Crystals with the zinc-blende structure: calculated lattice parameter a, shear modulus, isotopically pure lattice thermal conductivity at 300 K and elastic constant C11

The table below lists the lattice parameter a, shear modulus, isotopically pure lattice thermal conductivity at 300 K and elastic constant C11 of 11 crystals with the zinc-blende structure, all calculated with PET-OMat-S+D3(BJ) in UPET.

```
crystal  a (Å)  shear modulus (GPa)  lattice thermal conductivity at 300 K, single isotopes (W/(m K))  C11 (GPa)
AlP       5.45                47.66                                                              95.7      130.4
AlSb      6.15                28.20                                                              43.1       78.6
HgS       5.92                16.86                                                               1.4       68.1
AlN       4.37               126.85                                                             321.4      297.2
CdSe      6.12                14.43                                                               9.1       60.5
GaAs      5.69                39.12                                                              35.9      101.9
BN        3.60               364.72                                                            1656.2      760.7
InP       5.89                30.04                                                              66.9       89.0
ZnO       4.59                38.89                                                              60.5      161.4
AlAs      5.67                39.60                                                              76.2      108.4
GaP       5.44                51.21                                                             125.2      129.0
```

- Of all the crystals in the table, BN has the highest isotopically pure lattice thermal conductivity at 300 K, 1656.2 W/(m K), and HgS the lowest, 1.4 W/(m K).
- The isotopically pure lattice thermal conductivity at 300 K and the shear modulus tend to rise together: where the isotopically pure lattice thermal conductivity at 300 K is higher, the shear modulus is usually higher too.
- A case that runs against it is InP, whose isotopically pure lattice thermal conductivity at 300 K of 66.9 W/(m K) exceeds the 35.9 W/(m K) of GaAs, while its shear modulus of 30.04 GPa is lower than the value for GaAs, 39.12 GPa.
- Along AlP 95.7 W/(m K), GaP 125.2 W/(m K), InP 66.9 W/(m K), where only one element is exchanged for its neighbour in the same group, the isotopically pure lattice thermal conductivity at 300 K changes direction along the way.